Calculations with SCAN+rVV10 in VASP gave the densities of states near the Fermi level for 10 crystals that contain oxygen, which are tabulated below. Prior to these calculations, the structures were relaxed with r2SCAN. Unlike the other columns, the mean atomic mass was derived from the formula rather than calculated.

```
crystal   structure  DOS within 0.2 eV of the Fermi level (states/eV per atom)  mean atomic mass (u)
Zr3O           R-3c                                                      0.389                 72.42
RuO2         rutile                                                      0.485                 44.36
Sr3Mn2O5       Immm                                                      0.127                 45.27
La2BiO2      I4/mmm                                                      0.148                103.76
VAu3O4        I-42m                                                      0.361                 88.23
ZnPdO2         R-3m                                                      0.653                 50.95
Ba2IrO4      I4/mmm                                                      0.498                 75.84
Ba2CuO3        Immm                                                      0.115                 64.37
V2O3           R-3c                                                      0.420                 29.98
Sr3Cu2O5       Immm                                                      0.226                 46.99
```

Within this set of crystals, the mean atomic mass showed no clear dependence on the density of states near the Fermi level. Of the crystals listed, ZnPdO2 had the highest density of states near the Fermi level (0.653 states/eV per atom) and Ba2CuO3 the lowest (0.115 states/eV per atom).